Here we compare 8 crystals that contain potassium. We calculate their minimum optical phonon frequency and elastic constant C11 with r2SCAN, using GPAW. We obtain the mean atomic mass from the formula alone, not from the calculations.

| crystal | min. optical phonon at Γ (cm⁻¹) | mean atomic mass (u) | C11 (GPa) |
|---|---|---|---|
| K2IBr (P4/mmm) | 28 | 71.2 | 24 |
| CsKMgS2 (P-4m2) | 34 | 52.1 | 32 |
| KNaHI (P4mm) | 44 | 47.5 | 29 |
| RbKH2 (P4/mmm) | 51 | 31.6 | 55 |
| CsKMgSe2 (P-4m2) | 52 | 70.9 | 35 |
| CsKMgTe2 (P-4m2) | 53 | 90.3 | 30 |
| K3Bi (Fm-3m) | 59 | 81.6 | 18 |
| KNaSe (P4/nmm) | 87 | 47.0 | 36 |

We find the highest elastic constant C11 for RbKH2, at 55 GPa, and the lowest elastic constant C11 for K3Bi, at 18 GPa. Where the elastic constant C11 is higher, the mean atomic mass tends to be lower. The tendency fails for CsKMgSe2 against KNaHI: the elastic constant C11 of CsKMgSe2 is higher (35 GPa versus 29 GPa), and still its mean atomic mass is higher (70.9 u versus 47.5 u). We follow one element down its group in CsKMgS2 32 GPa, CsKMgSe2 35 GPa, CsKMgTe2 30 GPa. The elastic constant C11 changes direction along the way.